Below are 15 crystals of space group R3m. For each, density and effective electron mass were calculated with PBEsol, using VASP.

| crystal | density (g/cm³) | electron mass (mₑ) |
|---|---|---|
| Na2Zr3Cl8 | 3.337 | 2.8 |
| Bi3AsS3 | 6.642 | 1.0 |
| Ti2Pt2SiGe | 9.589 | 0.5 |
| InAgPt3O8 | 9.401 | 0.5 |
| YInS2 | 4.515 | 0.4 |
| Al3GaAs3P | 3.795 | 0.3 |
| YCuSO | 5.277 | 0.3 |
| GeSnCO | 6.239 | 0.2 |
| Ga7As3P4 | 4.690 | 0.2 |
| Al5Sb3AsP | 3.852 | 0.1 |
| Al7Sb6As | 4.152 | 0.1 |
| Pb5Te2Se2S | 8.276 | 0.1 |
| Ga3InN4 | 6.383 | 0.1 |
| Zn4Te3Se | 5.655 | 0.1 |
| Mg2Cd4HgSe7 | 5.350 | 0.1 |

The density is highest for Ti2Pt2SiGe (9.589 g/cm³) and lowest for Na2Zr3Cl8 (3.337 g/cm³). No clear link between the effective electron mass and the density appears here. Split the table by whether the crystals contain aluminium. The 3 that do have a mean density of 3.933 g/cm³. The others have a mean of 6.279 g/cm³.